**Calculated effective hole mass and volume per atom for crystals that contain mercury**

Here we have 11 crystals that contain mercury, and for each one the table lists the effective hole mass and volume per atom, which we calculated with PBE in VASP 6.6.1. It helps to remember that PBE tends to give slightly larger volumes than measured, so the densities are slightly low.

```
crystal              hole mass (mₑ)  volume per atom (Å³)
Mg2ZnCd2Hg3Te8 (Cm)            0.12                  35.1
MgZnCdHgTe4 (I-4)              0.16                  34.2
Mg2Hg2Te3Se (Pmm2)             0.14                  33.8
Mg2ZnHgTe4 (I-4)               0.26                  33.7
Zn6HgTe7 (R3m)                 0.18                  30.5
ZnHgPb6S8 (P2/m)               0.63                  26.8
CdHg3Sb4S8Cl4 (Pm)             1.55                  25.1
MgHgS2 (P-4m2)                 0.36                  24.9
Zn2Cd2HgSeS4 (Cm)              0.23                  24.4
Zn2Cd2HgS5 (R3m)               0.31                  23.8
Zn3HgSeS3 (P3m1)               0.31                  22.6
```

- There's a tendency here in the other direction. Where the effective hole mass is larger, the volume per atom is usually smaller.
- If you compare CdHg3Sb4S8Cl4 with Zn3HgSeS3, it goes against the trend. CdHg3Sb4S8Cl4 has the larger effective hole mass (1.55 mₑ against 0.31 mₑ), and still its volume per atom (25.1 Å³) is larger than that of Zn3HgSeS3 (22.6 Å³).
- Averaged over the 6 crystals that contain sulfur, the volume per atom is 24.6 Å³, while the others come to 33.5 Å³.
- Among these crystals, Mg2ZnCd2Hg3Te8 has the largest volume per atom, 35.1 Å³, while Zn3HgSeS3 has the smallest, 22.6 Å³.